This table gives calculated change in volume per atom and maximum gap near the Fermi level for 15 sulfur-doped crystals. All values come from r2SCAN calculations that we run in GPAW.

| crystal | crystal structure | defect | change in volume (%) | max. gap near the Fermi level (eV) |
|---|---|---|---|---|
| Na5H7Se4O18 | P-1 | S-doped, cell of 34 atoms | 6.0 | 3.434 |
| Si3Ge3N8 | R-3m | S-doped, cell of 28 atoms | 5.1 | 1.164 |
| SiC | P6_3mc | S-doped, cell of 32 atoms | 3.6 | 0.501 |
| CdP2 | I4_122 | S-doped, cell of 24 atoms | 1.3 | 0.853 |
| In5AsP4 | R3m | S-doped, cell of 30 atoms | 1.1 | 0.531 |
| B6P | R-3m | S-doped, cell of 28 atoms | 0.8 | 1.057 |
| SrCl2 | fluorite | S-doped, cell of 24 atoms | 0.4 | 4.913 |
| GaAlAs2 | Cm | S-doped, cell of 32 atoms | 0.0 | 1.458 |
| B5As2P3 | Imm2 | S-doped, cell of 30 atoms | 0.0 | 1.131 |
| Al4AsP3 | Pm | S-doped, cell of 32 atoms | -0.1 | 2.027 |
| Al2GaAs3 | P3m1 | S-doped, cell of 24 atoms | -0.3 | 1.176 |
| AlP | zinc blende | S-doped, cell of 54 atoms | -0.3 | 1.946 |
| Al3As2P | I-4m2 | S-doped, cell of 30 atoms | -0.5 | 1.834 |
| Zn4TeSe3 | P-43m | S-doped, cell of 32 atoms | -2.4 | 1.743 |
| InCl | Cmcm | S-doped, cell of 24 atoms | -5.1 | 0.730 |

The change in volume per atom does not follow the maximum gap near the Fermi level in any clear way here. With a maximum gap near the Fermi level of 1.164 eV for S-doped Si3Ge3N8 and 1.176 eV for S-doped Al2GaAs3, the two crystals are almost equal in this respect, yet the change in volume per atom is 5.1 % for S-doped Si3Ge3N8 and -0.3 % for S-doped Al2GaAs3.